Table of films that contain aluminium with ionisation energy and band gap

The numbers below are calculated, not measured: ionisation energy and band gap for 7 films that contain aluminium, obtained with PBE in SIESTA 5.4.2. The crystal structures were relaxed beforehand with PBEsol, not with the method used for these values.

\begin{tabular}{lrrrr}
\hline
crystal & crystal structure & film & ionisation energy (eV) & band gap (eV) \\
\hline
AlGaO3(001) & C2/m & 5.6 Å & 6.7 & 2.135 \\
ScZnAlO4(11-20) & R3m & 4.8 Å & 5.7 & 3.006 \\
Al2O3(0001) & R-3c & 4.3 Å & 5.6 & 3.530 \\
AlAs(10-10) & wurtzite & 13.9 Å & 5.2 & 1.530 \\
GaAlAs2(11-20) & R3m & 8.0 Å & 5.1 & 1.101 \\
ScAlN2(001) & I4\_1/amd & 6.3 Å & 3.7 & 1.486 \\
Sc2AlN3(100) & Cmc2\_1 & 16.0 Å & 2.3 & 0.962 \\
\hline
\end{tabular}

Looking down the columns, crystals with a higher ionisation energy usually also show a larger band gap. Compare AlGaO3(001) with Al2O3(0001). Although AlGaO3(001) has the higher ionisation energy, 6.7 eV against 5.6 eV, its band gap of 2.135 eV is smaller than that of Al2O3(0001), 3.530 eV. Splitting the table helps here: 3 crystals contain oxygen, with a mean band gap of 2.890 eV, while the others average 1.270 eV.